## Distance to the site's neighbours and change in volume per atom across point defects in crystals that contain nitrogen

Below are 11 point defects in crystals that contain nitrogen. For each, distance to the site's neighbours and change in volume per atom were computed with PBEsol in VASP.

| crystal | crystal structure | defect | mean distance to neighbours (Å) | change in volume (%) |
|---|---|---|---|---|
| Ti8Al4CN3 | P-3m1 | 16.7% O | 2.104 | −0.15 |
| TaVN2 | P-6 | 16.7% Nb | 2.155 | −0.07 |
| TaNb2N3 | R32 | C-doped, −1% biaxial strain in the (0001) plane, cell of 24 atoms | 2.205 | −0.02 |
| ZnSnN2 | R3m | C-doped, cell of 28 atoms | 2.086 | 0.28 |
| Si3Ge2SnN8 | Pm | 4.17% C | 1.826 | 0.99 |
| ZrHf2TiN4 | Pmmm | 12.5% C | 2.184 | 1.09 |
| TaMoCN | P3m1 | 25% B | 2.284 | 1.29 |
| Si3N4 | P6_3/m | Cr-doped, cell of 28 atoms | 1.827 | 1.48 |
| Ga2AsN | P-4m2 | Se-doped, cell of 32 atoms | 2.585 | 4.65 |
| B2PN | Cm | 5.56% Zn | 1.908 | 8.21 |
| Al2GaB2N5 | R3m | 25% Si | 1.758 | 11.41 |

Change in volume per atom and distance to the site's neighbours show no clear relation in this table. At the top for distance to the site's neighbours stands Se-doped Ga2AsN, with 2.585 Å. At the bottom stands Al2GaB2N5 with 25% Si, with 1.758 Å.